Minimum direct gap and electron affinity of sheets that contain tin

The table below lists the minimum direct gap and electron affinity of 13 sheets that contain tin. I calculated all values with LDA in GPAW.

```
crystal,form,minimum direct gap (eV),electron affinity (eV)
SnTe,single layer,0.473,3.6
Sn2TeSe,single layer,0.482,3.7
GeSnSe2S2,single layer,0.494,5.7
SnSe,single layer,0.541,3.7
ZrSn2Se6,single layer,0.714,5.8
Sc2SnTe4,single layer,0.818,4.8
HfSn2Se5S,single layer,0.865,5.8
HfSnS4,single layer,0.903,6.5
Zr2PtSnS8,single layer,0.949,5.6
Sn2SeS,single layer,0.974,3.6
SnS,single layer,1.242,3.4
ZrSn2S6,single layer,1.292,5.9
SnS2,"turned 180°, S over a deeper S",1.555,5.5
```

No crystal in the table has a minimum direct gap above that of SnS2 (1.555 eV) or below that of SnTe (0.473 eV). Among these crystals, knowing the electron affinity tells me little about the minimum direct gap.